### Minimum direct gaps of crystals that contain tungsten

The table lists the minimum direct gaps of 9 crystals that contain tungsten, calculated with HSEsol in VASP. The crystal structures had been relaxed beforehand with a different method, PBE+D3(BJ). The mean atomic mass in the table is not a result of the calculations. It follows directly from the chemical formula.

| crystal | structure | minimum direct gap (eV) | mean atomic mass (u) |
|---|---|---|---|
| W2SeS3 | Pmc2_1 | 1.9 | 90 |
| W2SeS3 | P2_1/m | 1.9 | 90 |
| WMoSe2S2 | P-6m2 | 1.7 | 84 |
| W2TeSe3 | Pmm2 | 1.3 | 122 |
| WMoSe4 | Pmma | 1.6 | 99 |
| WMoSe4 | Pmmn | 1.6 | 99 |
| WMoTe2Se2 | P-6m2 | 0.9 | 115 |
| W2Mo2SeS7 | Cm | 1.8 | 72 |
| WMoTeSe3 | Pmn2_1 | 1.3 | 107 |

In most cases, the crystals with the higher mean atomic mass have the smaller minimum direct gap. W2SeS3 (Pmc2_1) and WMoSe2S2 run against this tendency. W2SeS3 (Pmc2_1) has the higher mean atomic mass of the two (90 u against 84 u), yet its minimum direct gap is larger (1.9 eV against 1.7 eV). The 3 crystals that contain tellurium have a mean minimum direct gap of 1.2 eV, compared with 1.8 eV for the others.